# Fermi velocity, density of states near the Fermi level and formation energy of crystals of space group Pmmm that contain silver

For this report, 8 crystals of space group Pmmm that contain silver were studied. Their Fermi velocity, density of states near the Fermi level and formation energy, as calculated with PBEsol in VASP, are shown in the table. It should be said that the mean atomic mass is taken from the formula and not from the calculations.

```
crystal   mean Fermi velocity (×10⁵ m/s)  DOS within 0.2 eV of the Fermi level (states/eV per atom)  mean atomic mass (u)  formation energy (eV/atom)
TiAlCoAg                             3.0                                                       0.90                 60.41                      -0.147
InCuAgRh                             6.9                                                       0.23                 97.29                      -0.124
InCuAgIr                             6.8                                                       0.27                119.61                       0.045
In2CuAg                             10.4                                                       0.31                100.26                       0.081
InCuAgRu                             3.3                                                       0.74                 96.83                       0.165
NbCoCuAg                             3.5                                                       0.86                 80.81                       0.217
CoAg3                                2.8                                                       1.02                 95.64                       0.314
CuAgRu2                              3.3                                                       1.26                 93.39                       0.543
```

The density of states near the Fermi level and the Fermi velocity tend to move in opposite directions, so a higher density of states near the Fermi level usually comes with a lower Fermi velocity. CuAgRu2 and TiAlCoAg go against this tendency. CuAgRu2 has the higher density of states near the Fermi level of the two (1.26 states/eV per atom against 0.90 states/eV per atom), but its Fermi velocity (3.3 ×10⁵ m/s) is higher than that of TiAlCoAg (3.0 ×10⁵ m/s).

For the crystals that contain indium, 4 in total, the mean Fermi velocity is 6.8 ×10⁵ m/s. For the rest it is 3.1 ×10⁵ m/s. Among these crystals, the Fermi velocity is highest for In2CuAg (10.4 ×10⁵ m/s) and lowest for CoAg3 (2.8 ×10⁵ m/s). Whether all of these crystals can be made is not something these calculations can show. Some of them exist only on paper.